The table lists volume per atom and density for 14 elemental crystals, calculated at the PBE level with VASP.

| crystal | structure | volume per atom (Å³) | density (g/cm³) |
|---|---|---|---|
| Rb | hcp | 91.4 | 1.6 |
| Te | P6_222 | 46.6 | 4.5 |
| Na | C2/m | 37.1 | 1.0 |
| Lu | P6_3/mmc | 29.0 | 10.0 |
| Hf | P-3m1 | 22.2 | 13.3 |
| W | Pbcm | 16.6 | 18.4 |
| Ru | P3_121 | 15.8 | 10.6 |
| Rh | Fmmm | 15.5 | 11.0 |
| P | I4_122 | 15.1 | 3.4 |
| Cu | Pm-3n | 12.3 | 8.6 |
| Fe | Cmcm | 11.9 | 7.8 |
| C | P4_2/mcm | 9.6 | 2.1 |
| B | Pmma | 8.7 | 2.1 |
| C | P3_212 | 5.5 | 3.6 |

No clear trend links the volume per atom to the density for these crystals. Density equals mean atomic mass divided by volume per atom. For u and Å³, the factor 1.6605 converts the result to g/cm³. Rb has the largest volume per atom (91.4 Å³), C (P3_212) the smallest (5.5 Å³).

PBE usually yields slightly larger volumes than measured, hence slightly low densities.